Crystals that contain lanthanum: densities of states near the Fermi level from calculation

Listed here are 14 crystals that contain lanthanum together with their densities of states near the Fermi level, which were obtained from HSE06 calculations in the unnamed code. Structural relaxation had been carried out separately with r2SCAN, prior to the calculations reported here. The mean atomic mass is not a calculated result but follows directly from the chemical formula.

| crystal | mean atomic mass (u) | DOS within 0.2 eV of the Fermi level (states/eV per atom) |
|---|---|---|
| La2BiTe (I4_1/amd) | 153.60 | 0.40 |
| La4InTe3 (I4/mmm) | 131.66 | 0.31 |
| La2GaIn (P4/mmm) | 115.59 | 0.40 |
| LaCuAuGe2 (I-4m2) | 108.94 | 0.22 |
| La2InSi (Amm2) | 105.18 | 0.80 |
| La3ZrO (Pm-3m) | 104.79 | 0.76 |
| La2Ni2Sn (P4/mbm) | 102.78 | 0.50 |
| La2SiGe (Amm2) | 94.63 | 0.65 |
| La2YO2 (I4/mmm) | 79.74 | 0.76 |
| LaZrN2 (R-3m) | 64.54 | 0.23 |
| LaMg2Zn2 (I4/mmm) | 63.66 | 0.66 |
| LaAlSi2 (P-3m1) | 55.52 | 0.25 |
| SrLaZr2O6 (I-42m) | 50.50 | 0.27 |
| SrLaTi2O6 (I-42m) | 41.83 | 0.24 |

For these entries, knowing the density of states near the Fermi level does not allow the mean atomic mass to be judged in any clear way. Across the table, the density of states near the Fermi level ranges from 0.22 states/eV per atom for LaCuAuGe2 to 0.80 states/eV per atom for La2InSi.